With LDA in VASP 6.6.1, the maximum atomic spin moments were calculated for 17 crystals of two elements. The table collects the results. All structures were first relaxed with PBE, and these relaxed structures were used here. Of the listed quantities, only the mean atomic mass is not a calculated result, since the formula fixes it.

| crystal | structure | max. spin moment of an atom (μB) | mean atomic mass (u) |
|---|---|---|---|
| MnAu2 | I4/mmm | 3.756 | 149.6 |
| TiAu | WC type | 0.273 | 122.4 |
| NiMo | P4/mmm | 0.000 | 77.3 |
| Zr2Ti | P6_3/mmc | 0.257 | 76.8 |
| Co5Ag2 | R-3m | 1.667 | 72.9 |
| Nb3Co8 | C2/m | 0.769 | 68.2 |
| FeSe | NiAs type | 2.063 | 67.4 |
| MnCu2 | Pnma | 3.062 | 60.7 |
| FeNi3 | Fm-3m | 2.745 | 58.0 |
| Fe3Co5 | Pmm2 | 2.628 | 57.8 |
| Fe5Ni3 | Im-3m | 2.633 | 56.9 |
| V3Ga | Pm-3n | 0.000 | 55.6 |
| V3Ga | P6_3/mmc | 0.000 | 55.6 |
| TiFe2 | P6_3/mmc | 0.878 | 53.2 |
| Fe4C | Pm-3m | 2.971 | 47.1 |
| Fe3C2 | Pnma | 1.564 | 38.3 |
| VO2 | C2/m | 1.123 | 27.6 |

A mean maximum atomic spin moment of 0.374 μB is found for the 3 crystals that contain vanadium, and one of 1.805 μB for all others. No clear connection between maximum atomic spin moment and mean atomic mass can be seen in these data.